### Calculated ionisation energy and minimum direct gap for films with (110) faces that contain tellurium

This covers 9 films with (110) faces that contain tellurium. The ionisation energy and minimum direct gap in the table were all obtained from PBEsol calculations in GPAW 26.7.0.

| crystal | crystal structure | film | ionisation energy (eV) | minimum direct gap (eV) |
|---|---|---|---|---|
| CaTe(110) | – | 9 Å, Ca at the surface | 4.4 | 1.7 |
| BaCaTe2(110) | – | 10 Å, Ca at the surface | 4.6 | 1.7 |
| GaCuTe2(110) | I-42d | 8.5 Å | 4.8 | 1.1 |
| Ga2Cu2Te3S(110) | – | 8 Å, S at the surface | 5.0 | 1.0 |
| Pb5Te2Se3(110) | C2/m | 8.3 Å | 4.7 | 0.9 |
| WSnTe2S2(110) | Imm2 | 5.4 Å | 5.3 | 0.6 |
| ZrGeTe4(110) | Cmc2_1 | 11.5 Å | 4.8 | 0.6 |
| HgTe(110) | – | 12 Å, Te at the surface | 4.8 | 0.4 |
| Sn3TeSe3S2(110) | – | 8 Å, Te at the surface | 5.4 | 0.4 |

Crystals with a larger minimum direct gap mostly have a lower ionisation energy, though not in every case. It doesn't hold for GaCuTe2(110) and Pb5Te2Se3(110). With 1.1 eV against 0.9 eV, GaCuTe2(110) has the larger minimum direct gap of the two, yet its ionisation energy (4.8 eV) is higher than that of Pb5Te2Se3(110) (4.7 eV).